Below are 10 sheets that contain tellurium with their band gap and mean nearest-neighbour distance. The values come from calculations with PBEsol, run in VASP.

```
crystal	band gap (eV)	mean nearest-neighbour distance (Å)
Pt4TeSe3S4	1.28	2.44
VMoTeSe3	0.00	2.51
Pt2Te2SeS	0.95	2.52
PtMoTe2Se2	0.00	2.55
W2Mo2Te5Se3	1.29	2.60
W3MoTe6Se2	0.00	2.67
ReTe2	0.00	2.68
CrSnTe3	0.15	2.74
Sn3Te4S2	0.00	2.74
BiSb3Te3Se2S	0.54	2.87
```

The band gap does not follow the mean nearest-neighbour distance in any clear way. VMoTeSe3 and Pt2Te2SeS have nearly the same mean nearest-neighbour distance, 2.51 Å and 2.52 Å. Their band gap differs clearly, 0.00 eV against 0.95 eV. Averaged over the 7 crystals that contain selenium, the band gap is 0.58 eV. For the others it is 0.05 eV.